So what's in the table: 14 point defects in crystals that contain silicon, with maximum gap near the Fermi level and change in volume per atom for each, worked out using r2SCAN in GPAW 26.7.0.

```
crystal    crystal structure                      defect  max. gap near the Fermi level (eV)  change in volume (%)
Ge2SiN4               P2_1/m                     6.25% O                                2.52                  1.50
Si                      C2/m                    6.25% Al                                0.49                  1.49
SiGe5                   C2/m  Ga-doped, cell of 24 atoms                                0.31                  0.17
SiGe2Sn                P-4m2                      25% Ga                                0.34                 −2.61
SiGe2SnO8               C2/m                    12.5% Cl                                1.25                 20.12
Ti5SiN8                  I-4  Sb-doped, cell of 28 atoms                                1.65                  1.37
Si6GeC5                 P31m   P-doped, cell of 36 atoms                                0.91                  0.23
Si3N4                  I-43d                     12.5% O                                3.78                  1.71
SiGe                   I-4m2                    6.67% As                                0.72                 −0.08
HfSiC2                   R3m   B-doped, cell of 28 atoms                                1.23                 −1.97
Si7Ge                     Pm                     7.14% P                                0.23                 −1.00
SiO2                  rutile                       25% H                                2.97                 12.60
TiSiN2O                 P2_1                      25% Sc                                2.90                  2.56
Si5GeSn2               P-42m  In-doped, cell of 32 atoms                                0.58                  1.36
```

The range of change in volume per atom runs from −2.61 % for SiGe2Sn with 25% Ga up to 20.12 % for SiGe2SnO8 with 12.5% Cl. In most cases, a crystal with a larger change in volume per atom also has a larger maximum gap near the Fermi level. One exception is Si with 6.25% Al against B-doped HfSiC2: Si with 6.25% Al has the larger change in volume per atom (1.49 % versus −1.97 %), but its maximum gap near the Fermi level is smaller, 0.49 eV versus 1.23 eV.